## Values of volume per atom and minimum optical phonon frequency for a set of crystals that contain germanium

Each row of the table is one of 11 crystals that contain germanium. The volume per atom and minimum optical phonon frequency are given for each. The calculations used LDA and were run in the unnamed plane-wave code.

\begin{tabular}{lrr}
\hline
crystal & volume per atom (Å³) & min. optical phonon at Γ (cm⁻¹) \\
\hline
Si3Ge3Sn2C2 (R3m) & 18.5 & 31.3 \\
HfSiGe2O8 (Cmm2) & 9.5 & 70.3 \\
Si3GeSnC3 (P3m1) & 13.6 & 60.4 \\
PdGe (NiAs type) & 16.2 & 94.8 \\
Nb2GeC (P3m1) & 16.3 & 35.8 \\
SiGe2SnO8 (C2/m) & 9.4 & 158.1 \\
Ge3Sn (P3m1) & 25.0 & 36.7 \\
Ru3Ge (P6\_3/mmc) & 13.3 & -116.7 \\
SiGeSn2 (Pmm2) & 26.9 & 49.3 \\
Ge3N4 (P31c) & 12.2 & 113.2 \\
WSiGe2O8 (C2/m) & 9.3 & 150.9 \\
\hline
\end{tabular}

Now compare minimum optical phonon frequency and volume per atom. Crystals with a higher minimum optical phonon frequency mostly have a smaller volume per atom. This is a tendency, not a strict rule. Not every pair follows the trend. For SiGeSn2 the minimum optical phonon frequency is 49.3 cm⁻¹ and the volume per atom is 26.9 Å³. For Ru3Ge they are −116.7 cm⁻¹ and 13.3 Å³. So SiGeSn2 has the higher minimum optical phonon frequency, but its volume per atom is larger. Which crystal has the highest minimum optical phonon frequency? It is SiGe2SnO8, at 158.1 cm⁻¹. The lowest belongs to Ru3Ge, at −116.7 cm⁻¹. Compare two groups. Group one: the 3 crystals that contain oxygen, with a mean minimum optical phonon frequency of 126.4 cm⁻¹. Group two: the rest, with 38.1 cm⁻¹.

In this table, a negative phonon frequency stands for an imaginary one. An imaginary frequency means the structure is not stable in this form.